We calculated the band gap, mean nearest-neighbour distance and density of 13 crystals of space group Imm2 with r2SCAN in VASP 6.6.1. The results are collected in the table. Mean atomic masses are obtained from the chemical formula, not from the calculations.

```
crystal     band gap (eV)  mean nearest-neighbour distance (Å)  density (g/cm³)  mean atomic mass (u)
ZnCd2Te2Se            1.0                               2.6711            5.619                 104.1
Zr2SeS                0.0                               2.6842            6.403                  73.4
AlGa2SbAs2            0.8                               2.5034            4.878                  73.0
YGaCu2O4              1.5                               1.8987            5.518                  43.7
Al3As2P               1.8                               2.4010            3.288                  43.6
AlGa2As3              1.5                               2.4537            4.749                  65.2
Ga3As2N               0.0                               2.1368            5.627                  62.2
Hf3Si3P8              0.0                               2.3462            5.170                  62.0
Ta2W2CN3              0.0                               2.1964           15.341                  98.0
B5As2N3               0.0                               1.6477            4.689                  24.6
SrCaZr2O6             4.3                               2.1559            4.976                  40.6
Al2GaAs2P             1.8                               2.3975            3.834                  50.8
TiRuMo2N2             0.0                               2.0762            8.668                  61.5
```

Crystals with a higher mean atomic mass mostly have a larger mean nearest-neighbour distance as well. The tendency fails for Ga3As2N and Al3As2P. Although Ga3As2N has the higher mean atomic mass, 62.2 u against 43.6 u, its mean nearest-neighbour distance of 2.1368 Å is smaller than the 2.4010 Å of Al3As2P.

The comparison of Ta2W2CN3 with AlGa2As3 likewise departs from the trend: with a higher mean atomic mass of 98.0 u against 65.2 u, Ta2W2CN3 still has a smaller mean nearest-neighbour distance, 2.1964 Å compared with 2.4537 Å. A similar mean atomic mass does not imply a similar mean nearest-neighbour distance: YGaCu2O4 and Al3As2P have 43.7 u and 43.6 u in the first, but 1.8987 Å and 2.4010 Å in the second.